The following table holds results for 7 crystals of space group C2/c that contain oxygen, namely their maximum atomic spin moment and band gap on the k-point mesh. These were computed with r2SCAN in VASP. The calculations start from structures that were relaxed earlier with PBE+U. A gap below 0.1 eV counts as zero.

```
crystal,max. spin moment of an atom (μB),gap on the k-point mesh (eV)
NiAg4O3,1.58,0.0
Sr3MgCrO6,2.00,0.5
LiV2CuO6,0.00,0.6
ScVO2F2,1.88,0.8
MnBiO2F2,3.77,1.0
Mg2V2MnO8,4.41,1.2
Li2MnP2O7,4.55,2.8
```

In this table, a larger band gap on the k-point mesh mostly goes along with a larger maximum atomic spin moment. This does not hold for LiV2CuO6 and NiAg4O3. Although LiV2CuO6 has the larger band gap on the k-point mesh of the two (0.6 eV against 0.0 eV), its maximum atomic spin moment is smaller, at 0.00 μB against 1.58 μB.